We calculate the c-axis Drude plasma energy and elastic constant C13 of 9 crystals that contain rhodium with r2SCAN in the unnamed plane-wave code, and the table below gives the results.

| crystal | structure | c-axis Drude plasma energy (eV) | C13 (GPa) |
|---|---|---|---|
| TaRhRu2 | P4/mmm | 6.9 | 234.0 |
| PtRhIr2 | P4mm | 6.9 | 224.7 |
| PtRhRu2 | I4/mmm | 9.0 | 217.7 |
| PtRhMo2 | P4mm | 4.3 | 207.6 |
| Al2RhIr | P4/mmm | 4.4 | 175.8 |
| Cu2AgRh | P4/mmm | 5.6 | 157.9 |
| Cu2RhIr | P3m1 | 5.4 | 135.8 |
| TiAl2Rh | P3m1 | 3.2 | 104.3 |
| AlRh | P3m1 | 3.8 | 87.0 |

AlRh gives the lowest elastic constant C13 we find in this table, 87.0 GPa, while TaRhRu2 gives the highest elastic constant C13, 234.0 GPa. Sorting the rows by c-axis Drude plasma energy shows that the elastic constant C13 mostly grows along with it, so a higher c-axis Drude plasma energy tends to mean a higher elastic constant C13. The tendency does not hold for Cu2AgRh and PtRhMo2. Although Cu2AgRh has the higher c-axis Drude plasma energy of the two, 5.6 eV against 4.3 eV, its elastic constant C13 of 157.9 GPa is lower than the 207.6 GPa of PtRhMo2. Averaged over the 3 crystals that contain aluminium, the elastic constant C13 is 122.4 GPa, against 196.3 GPa for the remaining crystals.